## Crystals that contain ruthenium: calculated shear modulus and maximum zone-centre phonon frequency without LO shift

This table gives shear modulus and maximum zone-centre phonon frequency without LO shift for 14 crystals that contain ruthenium. The values are not measured. They were calculated with PET-MAD-S 1.6, using UPET 0.3.1.

| crystal | shear modulus (GPa) | max. phonon at Γ, no LO shift (cm⁻¹) |
|---|---|---|
| NbRu2 (cubic Laves) | 81.3 | 312.34 |
| AlRu2W (Heusler) | 83.1 | 291.52 |
| TaNbRu2 (P4/mmm) | 49.5 | 192.69 |
| Ru11W (R32) | 139.8 | 238.15 |
| Nb4Ru2CN (P-3m1) | 61.7 | 591.00 |
| Zr2NbRuN4 (Cmmm) | 70.3 | 562.96 |
| RuSi (CsCl type) | 128.9 | 246.14 |
| Ru4SiSn3 (R3) | 65.2 | 348.76 |
| RuSb4 (P2_1/c) | 46.0 | 209.67 |
| Al6CuRu2 (C2/m) | 71.7 | 424.05 |
| TaNb3Ru4 (Cmmm) | 65.2 | 250.70 |
| Nb2Ru (I4/mmm) | 72.3 | 251.77 |
| TaNb2Ru9 (P4/mmm) | 86.3 | 213.35 |
| RuAs4 (P2_1/c) | 73.2 | 278.31 |

The highest shear modulus in the table belongs to Ru11W (139.8 GPa), and the lowest to RuSb4 (46.0 GPa). For these crystals, the shear modulus and the maximum zone-centre phonon frequency without LO shift are not related in any obvious way.